# Computed volume per atom, shear modulus and formation energy across crystals that contain molybdenum

For 19 crystals that contain molybdenum, we calculated the volume per atom, shear modulus and formation energy using PET-OMAD-S as implemented in UPET 0.3.1, and the results are collected here. Mean atomic masses are taken from the chemical formulas rather than from the calculations.

| crystal | volume per atom (Å³) | shear modulus (GPa) | mean atomic mass (u) | formation energy (eV/atom) |
|---|---|---|---|---|
| ZrMoTe8 (P422) | 29.0 | 16.6 | 120.8 | -0.365 |
| ScTi6Mo (P-6m2) | 17.0 | 27.4 | 53.5 | 0.098 |
| Ti2TaVMo2 (Imm2) | 16.0 | 51.3 | 86.6 | 0.114 |
| Al8CuRuMo2 (Pmm2) | 17.5 | 55.0 | 47.7 | -0.110 |
| TiMo3 (R-3m) | 15.3 | 69.9 | 83.9 | -0.117 |
| AgMo3 (Pm-3n) | 15.4 | 75.4 | 98.9 | 0.371 |
| ZrTa2MoC2 (P3m1) | 13.9 | 77.6 | 95.5 | -0.533 |
| Hf3Ti3Mo2N4 (C2) | 13.3 | 84.1 | 77.2 | -1.182 |
| Ti3MoN2 (Imm2) | 12.1 | 97.2 | 44.6 | -1.248 |
| TiMoSeS (P3m1) | 15.0 | 102.0 | 63.7 | -0.865 |
| W3Mo5 (C2/m) | 15.5 | 102.9 | 128.9 | -0.002 |
| TiRu2Mo (P4/mmm) | 14.2 | 104.5 | 86.5 | -0.270 |
| WMo (CsCl type) | 15.5 | 107.7 | 139.9 | -0.005 |
| TiAlMoC (P-6m2) | 13.2 | 108.1 | 45.7 | -0.554 |
| W5MoN6 (Pmm2) | 10.1 | 115.8 | 91.6 | -0.340 |
| Mo3B2C (Amm2) | 10.8 | 127.1 | 53.6 | -0.139 |
| PtMo6Si (Pm-3) | 14.8 | 133.3 | 99.9 | -0.282 |
| W3MoSi5Ge3 (P4mm) | 13.9 | 153.1 | 83.8 | -0.323 |
| HfMo5N6 (C2/m) | 10.1 | 187.6 | 61.9 | -0.771 |

In this set, the shear modulus spans 16.6 GPa (ZrMoTe8) to 187.6 GPa (HfMo5N6). The shear modulus and the volume per atom broadly move in opposite directions: where the shear modulus is higher, the volume per atom is mostly smaller. Compare WMo and ZrTa2MoC2: the shear modulus is higher for WMo (107.7 GPa against 77.6 GPa), while the volume per atom of WMo is larger (15.5 Å³ against 13.9 Å³).